Computed change in volume per atom and distance to the site's neighbours of point defects in crystals that contain tungsten

Below are 10 point defects in crystals that contain tungsten with their change in volume per atom and distance to the site's neighbours. All values are calculated: EAM, run in LAMMPS.

```
crystal	crystal structure	defect	change in volume (%)	mean distance to neighbours (Å)
WMo2	C2/m	Pb-doped, cell of 36 atoms	2.2	2.8454
W3Mo	Cmmm	16.7% Zr	3.5	2.8337
Ta5W4Mo	P4/mmm	Zr-doped, cell of 40 atoms	0.5	2.8327
Ti2W5	Fmmm	25% Zr	1.2	2.8309
WMo	Pmmm	25% Zr	3.2	2.8003
TiW7	P2/m	Zr-doped, cell of 32 atoms	0.4	2.7983
W7Mo	C2/m	Ta-doped, cell of 24 atoms	0.4	2.7468
TaW	Cmmm	6.25% Fe	-0.8	2.7407
W	bcc	12.5% Co	-1.8	2.7239
TaCo6W	P-6m2	8.33% Ni	1.0	2.5869
```

The change in volume per atom and the distance to the site's neighbours tend to rise together in this table. One exception: TaCo6W with 8.33% Ni has a larger change in volume per atom than Zr-doped TiW7, 1.0 % against 0.4 %, but its distance to the site's neighbours is smaller, 2.5869 Å against 2.7983 Å. I split the table: 3 crystals contain tantalum, with a mean distance to the site's neighbours of 2.7201 Å. The rest have a mean of 2.7970 Å.